Change in volume per atom and distance to the site's neighbours of antimony-doped crystals

We calculated the change in volume per atom and distance to the site's neighbours of 8 antimony-doped crystals with LAK, using VASP 6.6.1, and the results are collected in the following table.

```json
[
  {"crystal": "BaSrTi2O6", "crystal structure": "I4mm", "defect": "Sb-doped, cell of 30 atoms", "change in volume (%)": 1.14, "mean distance to neighbours (Å)": 1.99},
  {"crystal": "IrRu3O8", "crystal structure": "Pmmm", "defect": "Sb-doped, cell of 24 atoms", "change in volume (%)": 1.57, "mean distance to neighbours (Å)": 1.99},
  {"crystal": "GeSn3O8", "crystal structure": "P2", "defect": "Sb-doped, cell of 24 atoms", "change in volume (%)": 1.86, "mean distance to neighbours (Å)": 2.03},
  {"crystal": "ZrTaNb2N4", "crystal structure": "P3m1", "defect": "Sb-doped, −2.4% biaxial strain in the (0001) plane, cell of 32 atoms", "change in volume (%)": 1.15, "mean distance to neighbours (Å)": 2.35},
  {"crystal": "Si7C", "crystal structure": "Amm2", "defect": "Sb-doped, cell of 32 atoms", "change in volume (%)": 2.52, "mean distance to neighbours (Å)": 2.58},
  {"crystal": "Ge", "crystal structure": "P6_3/mmc", "defect": "Sb-doped, cell of 36 atoms", "change in volume (%)": 2.58, "mean distance to neighbours (Å)": 2.70},
  {"crystal": "TiAs", "crystal structure": "P6_3/mmc", "defect": "Sb-doped, cell of 32 atoms", "change in volume (%)": 1.78, "mean distance to neighbours (Å)": 2.74},
  {"crystal": "Mg4TeS3", "crystal structure": "P3m1", "defect": "Sb-doped, cell of 32 atoms", "change in volume (%)": -0.25, "mean distance to neighbours (Å)": 2.75}
]
```

The change in volume per atom is largest for Sb-doped Ge (2.58 %) and smallest for Sb-doped Mg4TeS3 (−0.25 %). No clear relation between the distance to the site's neighbours and the change in volume per atom is apparent in these data. Comparable values of the distance to the site's neighbours (2.74 Å for Sb-doped TiAs, 2.75 Å for Sb-doped Mg4TeS3) are accompanied by distinctly different values of the change in volume per atom (1.78 % and −0.25 %).